The table below holds calculated values of maximum gap near the Fermi level and maximum atomic spin moment for 10 point defects in crystals that contain magnesium. All of them come from r2SCAN runs in GPAW.

| crystal | crystal structure | defect | max. gap near the Fermi level (eV) | max. spin moment of an atom (μB) |
|---|---|---|---|---|
| CaMgF4 | I4_1md | Cu-doped, cell of 24 atoms | 3.57 | 0.80 |
| K2MgZnF6 | Fm-3m | 25% Tl | 3.44 | 0.33 |
| Mg4ZnCdO6 | Pm | Mg vacancy (site 2 of 4), cell of 23 atoms | 2.78 | 0.26 |
| MgAl2S4 | spinel | Mg vacancy, cell of 27 atoms | 2.14 | 0.26 |
| Mg4Si2GeSnN8 | P1 | Sb-doped, cell of 32 atoms | 2.10 | 0.14 |
| MgMnO3 | R-3 | Sn-doped, cell of 40 atoms | 1.92 | 3.35 |
| MgV2O6 | C2/m | O vacancy (2-fold site), cell of 26 atoms | 1.89 | 1.55 |
| Mg4AsBr3Cl2 | P-62m | S-doped, cell of 30 atoms | 1.49 | 0.25 |
| MgZn7O8 | Cm | Zn vacancy (site 1 of 5), cell of 31 atoms | 1.47 | 0.27 |
| Mg2Zn3O5 | R3m | Ag-doped, cell of 30 atoms | 1.36 | 0.27 |

The maximum atomic spin moment peaks at 3.35 μB for Sn-doped MgMnO3 and bottoms out at 0.14 μB for Sb-doped Mg4Si2GeSnN8. Sorting by the maximum gap near the Fermi level leaves the maximum atomic spin moment without any clear pattern. Compare Sn-doped MgMnO3 and the O vacancy in MgV2O6: similar maximum gaps near the Fermi level (1.92 eV, 1.89 eV), clearly different maximum atomic spin moments (3.35 μB, 1.55 μB).